Calculated volume per atom and density for crystals of space group Cmcm

In this experiment 7 crystals of space group Cmcm were calculated with r2SCAN+SOC in the unnamed plane-wave code, and their volume per atom and density are set out below.

```
crystal   volume per atom (Å³)  density (g/cm³)
CsCu2I3                   35.8             4.95
SrBiBrO2                  21.2             6.38
SrBiIO2                   23.3             6.48
AlCu2                     12.3             6.93
ZrGe2                     18.2             7.18
NbV2C                     11.8             7.25
ThGa4Co                   17.6             8.95
```

Sorting the table by volume per atom shows the density decreasing for the most part. A departure from this is found for SrBiIO2 and SrBiBrO2. Although the volume per atom of SrBiIO2 is larger (23.3 Å³ versus 21.2 Å³), its density is higher (6.48 g/cm³ versus 6.38 g/cm³).